Using UPET, PET-MAD-S 1.6+D3(BJ) calculations were carried out for 10 crystals of space group C2/m. The table holds their calculated bulk modulus, maximum zone-centre phonon frequency without LO shift and Young's modulus.

| crystal | bulk modulus (GPa) | max. phonon at Γ, no LO shift (cm⁻¹) | Young's modulus (GPa) |
|---|---|---|---|
| Bi4Sb2Te9 | 28.1 | 162.2 | 39 |
| Sb4Te5Se | 29.5 | 181.9 | 44 |
| AgBiCl4 | 17.9 | 245.3 | 21 |
| Sb4Te3S3 | 29.4 | 245.3 | 44 |
| Nb2Sn3S10 | 34.6 | 361.7 | 59 |
| ScBiN2 | 149.7 | 542.0 | 245 |
| Li4AgF5 | 63.3 | 554.5 | 79 |
| Sr2TaInN4 | 161.2 | 657.0 | 244 |
| Sc5InN6 | 198.8 | 664.3 | 362 |
| YSc2Al2N5 | 199.2 | 697.2 | 340 |

Of all entries, YSc2Al2N5 gave the highest bulk modulus (199.2 GPa) and AgBiCl4 the lowest (17.9 GPa). Where the Young's modulus was higher, the bulk modulus was usually higher too.

ScBiN2 and Sr2TaInN4 went against this tendency. ScBiN2 had the higher Young's modulus (245 GPa against 244 GPa), yet its bulk modulus (149.7 GPa) was lower than that of Sr2TaInN4 (161.2 GPa). The 4 crystals that contain nitrogen had a mean bulk modulus of 177.2 GPa. The others had a mean of 33.8 GPa.